Crystals that contain carbon: density of states near the Fermi level and net spin moment per atom

This table contains 8 crystals that contain carbon together with their density of states near the Fermi level and net spin moment per atom, each calculated with LAK as implemented in VASP. All crystal structures were relaxed beforehand with PBE.

```
crystal      structure  DOS within 0.2 eV of the Fermi level (states/eV per atom)  net moment per atom (μB)
Fe4C             Pm-3m                                                       0.68                      2.16
Mn3SnC           Pm-3m                                                       0.54                      1.76
MnBC             P-6m2                                                       0.14                      1.29
Al2Fe3Mo3C2      P-4m2                                                       0.58                      0.78
CoBC             P-6m2                                                       0.38                      0.65
CrMoC2          P4/mmm                                                       0.33                      0.52
TmAg2B2C        I4/mmm                                                       0.86                      0.25
Ti4CrC5           R-3m                                                       0.24                      0.17
```

Sorting the crystals by net spin moment per atom does not produce any clear ordering in density of states near the Fermi level. The highest density of states near the Fermi level in the table is found for TmAg2B2C, with 0.86 states/eV per atom. The lowest density of states near the Fermi level is that of MnBC, with 0.14 states/eV per atom.